### Elastic constant C12 and maximum zone-centre phonon frequency without LO shift for a set of crystals of three elements

Values of elastic constant C12 and maximum zone-centre phonon frequency without LO shift were computed with LDA in VASP 6.6.1 for 10 crystals of three elements. They are listed below.

| crystal | structure | C12 (GPa) | max. phonon at Γ, no LO shift (cm⁻¹) |
|---|---|---|---|
| Na2MgHg | P6_3/mmc | 30.4 | 211 |
| GaInP2 | P-4m2 | 32.7 | 344 |
| Mg2AsI | P3m1 | 35.1 | 349 |
| W3MoO12 | P4/mmm | 50.7 | 1042 |
| KZnF3 | cubic perovskite | 61.6 | 467 |
| NaMoS3 | cubic perovskite | 66.2 | 374 |
| BaSnO3 | cubic perovskite | 92.8 | 633 |
| Si7PbC8 | P3m1 | 107.7 | 949 |
| AgPN2 | I-42d | 149.9 | 1074 |
| Ta2VN3 | R32 | 236.2 | 655 |

- Of all crystals in the table, Ta2VN3 has the highest elastic constant C12, at 236.2 GPa. Na2MgHg has the lowest, at 30.4 GPa.
- For most crystals in the table, a higher elastic constant C12 corresponds to a higher maximum zone-centre phonon frequency without LO shift.
- One exception is BaSnO3. Its elastic constant C12 is higher than that of W3MoO12 (92.8 GPa against 50.7 GPa), but its maximum zone-centre phonon frequency without LO shift, 633 cm⁻¹, is lower than that of W3MoO12, 1042 cm⁻¹.